## Worked example with crystals of space group P6_3 and their effective electron mass and band gap

We calculated the effective electron mass and band gap for 6 crystals of space group P6_3 and collected the results in the table below. The method was PBE, and the program was CP2K. We did not relax the structures in this step. They had already been relaxed with PBEsol. The mean atomic mass in the table was not a result of the calculations. It followed directly from the chemical formula.

```
crystal,electron mass (mₑ),mean atomic mass (u),band gap (eV)
LuH3O3,0.459,32.3,4.272
SiGeO4,0.544,27.5,4.377
Y3AlCdS7,0.560,52.5,2.247
SnSiO4,0.570,35.1,3.186
SiCO4,0.585,17.3,6.142
TiSiO4,2.820,23.3,4.114
```

- Of all the crystals, SiCO4 had the largest band gap (6.142 eV), while Y3AlCdS7 had the smallest (2.247 eV).
- Next we compared the mean atomic mass with the band gap. Crystals with a higher mean atomic mass mostly had a smaller band gap, though not in every case.
- The trend did not hold for every pair. LuH3O3 had the higher mean atomic mass (32.3 u against 23.3 u), yet its band gap (4.272 eV) was larger than that of TiSiO4 (4.114 eV).

The band gaps we obtained with PBE are likely to be smaller than measured band gaps, since this is usually the case for PBE.